### A comparison of volume per atom and density across crystals of three elements

Calculations with BLYP, performed in VASP, provide the volume per atom and density of the 12 crystals of three elements gathered in the following table. Note that the mean atomic mass is determined by the composition, not by the calculations.

<table>
<tr><th>crystal</th><th>structure</th><th>mean atomic mass (u)</th><th>volume per atom (Å³)</th><th>density (g/cm³)</th></tr>
<tr><td>BaZrO3</td><td>cubic perovskite</td><td>55</td><td>15.67</td><td>5.9</td></tr>
<tr><td>RbNiCl3</td><td>P6_3/mmc</td><td>50</td><td>27.87</td><td>3.0</td></tr>
<tr><td>Ti3AlC</td><td>Pm-3m</td><td>37</td><td>15.05</td><td>4.0</td></tr>
<tr><td>Li2RuN2</td><td>P-3m1</td><td>29</td><td>9.22</td><td>5.2</td></tr>
<tr><td>Ca3AsP</td><td>Pm-3m</td><td>45</td><td>31.37</td><td>2.4</td></tr>
<tr><td>CsCaF3</td><td>cubic perovskite</td><td>46</td><td>19.84</td><td>3.9</td></tr>
<tr><td>SrVO3</td><td>cubic perovskite</td><td>37</td><td>11.90</td><td>5.2</td></tr>
<tr><td>Ca2MgN2</td><td>C2/m</td><td>26</td><td>20.37</td><td>2.2</td></tr>
<tr><td>NaBe2Se2</td><td>P-6m2</td><td>40</td><td>19.51</td><td>3.4</td></tr>
<tr><td>BaTiO3</td><td>Amm2</td><td>47</td><td>14.28</td><td>5.4</td></tr>
<tr><td>BaTiO3</td><td>P1</td><td>47</td><td>14.22</td><td>5.4</td></tr>
<tr><td>BaTiO3</td><td>P4mm</td><td>47</td><td>14.35</td><td>5.4</td></tr>
</table>

Of all entries, Ca3AsP shows the largest volume per atom and Li2RuN2 the smallest. Crystals with a larger volume per atom tend to have a lower density.

Not every pair follows this pattern. Although BaZrO3 has a larger volume per atom than Li2RuN2, 15.67 Å³ versus 9.22 Å³, its density of 5.9 g/cm³ is higher than that of Li2RuN2, which is 5.2 g/cm³. The atoms of BaZrO3 are heavier on average than those of Li2RuN2, at 55 u against 29 u. Because density is mean atomic mass over volume per atom, this is why BaZrO3 is denser even though its volume per atom is larger. The mean volume per atom is 23.86 Å³ among the 3 crystals that contain calcium and 15.79 Å³ among the remaining ones.